# Calculated mean nearest-neighbour distance and surface energy for films with (010) faces that contain antimony

For 16 films with (010) faces that contain antimony, we calculated the mean nearest-neighbour distance and surface energy with PET-OMat-S, using UPET. The results are collected in the table that follows.

| crystal | crystal structure | film | mean nearest-neighbour distance (Å) | surface energy (J/m²) |
|---|---|---|---|---|
| Ba2AlSb(010) | Amm2 | 10.5 Å | 3.17 | 0.45 |
| KSb(010) | P2_1/c | 7.1 Å | 3.16 | 0.23 |
| KSb2(010) | C2/m | 6.3 Å | 3.07 | 0.23 |
| InSb(010) | Pmmn | 15.0 Å | 3.03 | 0.26 |
| Sb2Te2Se(010) | Pm | 14.7 Å | 2.84 | 0.32 |
| Ge2Sb2Te5(010) | Cm | 9.0 Å | 2.83 | 0.14 |
| BiSb3Te4Se2(010) | Cm | 6.3 Å | 2.78 | 0.27 |
| GaIn2Sb3(010) | Imm2 | 20.3 Å | 2.76 | 0.36 |
| GaIn2Sb2As(010) | Imm2 | 20.2 Å | 2.67 | 0.36 |
| In3SbP2(010) | Imm2 | 19.4 Å | 2.62 | 0.56 |
| FeSb2(010) | Pnnm | 9.6 Å | 2.56 | 0.87 |
| AlIn2SbP2(010) | Imm2 | 6.3 Å | 2.55 | 0.58 |
| NiSb2(010) | Pnnm | 12.5 Å | 2.52 | 0.72 |
| Al5SbAs2P2(010) | Imm2 | 8.1 Å | 2.43 | 0.68 |
| Ga4SbAsP2(010) | Cm | 6.0 Å | 2.42 | 0.58 |
| B3SbAs2(010) | Imm2 | 5.2 Å | 2.11 | 1.47 |

The surface energy ranges from 0.14 J/m² for Ge2Sb2Te5(010) up to 1.47 J/m² for B3SbAs2(010). The mean nearest-neighbour distance and the surface energy are broadly linked in an inverse way, in that crystals with a larger mean nearest-neighbour distance mostly show a lower surface energy. The tendency does not hold everywhere. Compared with Ge2Sb2Te5(010), Ba2AlSb(010) has a larger mean nearest-neighbour distance (3.17 Å against 2.83 Å) but a higher surface energy (0.45 J/m² against 0.14 J/m²). The 4 crystals that contain arsenic have a mean surface energy of 0.77 J/m², while the rest average 0.42 J/m².